### Crystals of space group I4mm and their density, mean nearest-neighbour distance and formation energy

We have now calculated the density, mean nearest-neighbour distance and formation energy for 16 crystals of space group I4mm, using r2SCAN in the unnamed plane-wave code, and the results are collected in the table.

<table>
<tr><th>crystal</th><th>density (g/cm³)</th><th>mean nearest-neighbour distance (Å)</th><th>formation energy (eV/atom)</th></tr>
<tr><td>Ba3SrZr2Sn2O12</td><td>6.4</td><td>2.2303</td><td>-3.0315</td></tr>
<tr><td>TaNbO5</td><td>4.5</td><td>1.9045</td><td>-2.8165</td></tr>
<tr><td>HfWO5</td><td>5.5</td><td>1.8617</td><td>-2.7404</td></tr>
<tr><td>La4Sn3PbO4</td><td>6.9</td><td>2.6337</td><td>-2.3620</td></tr>
<tr><td>KLaRuO4</td><td>6.0</td><td>2.0990</td><td>-2.1555</td></tr>
<tr><td>SrZnRuO4</td><td>6.0</td><td>1.9616</td><td>-1.5546</td></tr>
<tr><td>YScInN3</td><td>6.2</td><td>2.2680</td><td>-1.3068</td></tr>
<tr><td>Cs4Ca4SbAs2P</td><td>3.6</td><td>3.2353</td><td>-1.0349</td></tr>
<tr><td>Ti2Al2RhIrRu2</td><td>9.6</td><td>2.6095</td><td>-1.0014</td></tr>
<tr><td>CsRbTi4P2C2</td><td>3.4</td><td>2.3799</td><td>-0.5844</td></tr>
<tr><td>Nb2V2Si4As3P</td><td>6.1</td><td>2.5470</td><td>-0.5503</td></tr>
<tr><td>ZrHfCu</td><td>9.7</td><td>2.8233</td><td>-0.1478</td></tr>
<tr><td>Zr4Ti4Ag3Au</td><td>7.8</td><td>2.8428</td><td>-0.1442</td></tr>
<tr><td>ZrTiCu</td><td>6.5</td><td>2.7225</td><td>-0.1163</td></tr>
<tr><td>Zr4Ti4CuAg3</td><td>7.0</td><td>2.8236</td><td>-0.0462</td></tr>
<tr><td>CuAg2Mo2</td><td>10.3</td><td>2.6707</td><td>0.4341</td></tr>
</table>

The mean nearest-neighbour distance ranges from 1.8617 Å for HfWO5 up to 3.2353 Å for Cs4Ca4SbAs2P. Where the formation energy is higher, the mean nearest-neighbour distance is usually larger too. The trend does not hold for CuAg2Mo2 compared with Cs4Ca4SbAs2P. With 0.4341 eV/atom against -1.0349 eV/atom, CuAg2Mo2 has the higher formation energy, but its mean nearest-neighbour distance of 2.6707 Å is smaller than that of Cs4Ca4SbAs2P, which is 3.2353 Å.